Calculated with HSEsol in VASP, the band gaps of 16 crystals that contain silicon are listed here. Structures come from an earlier relaxation with PBE. The mean atomic mass column follows directly from each formula.

```
crystal,mean atomic mass (u),band gap (eV)
SiO2 (C222_1),20.03,7.3
SiO2 (P4_2/mnm),20.03,7.1
Si3N4 (I-43d),20.04,5.3
SiC (wurtzite),20.05,3.1
CaNiSi2O6 (C2/c),25.09,5.5
ZrSiO4 (F-43m),30.55,6.5
Si2GeSnO8 (P1),31.29,4.7
Si3SnC4 (R3m),31.38,1.3
HfSi3O8 (C2/m),32.56,5.1
In2Si2O7 (C2/m),36.16,4.4
HfSi2O6 (C222),36.74,6.5
CoSi (P2_13),43.51,0.0
SiGe2C (R3m),46.34,0.0
MoSi2 (P6_222),50.71,0.6
Hf3SiO8 (C2/m),57.63,4.2
OsSi (P2_13),109.16,1.1
```

As a rule, though not in every case, the crystals with a larger band gap have a lower mean atomic mass. HfSi2O6 and SiC go against this tendency. The band gap of HfSi2O6 is 6.5 eV and that of SiC is 3.1 eV, but the mean atomic mass of HfSi2O6, 36.74 u, is higher than that of SiC, 20.05 u. Mean band gap: 5.7 eV for the 9 crystals that contain oxygen, 1.6 eV for the others.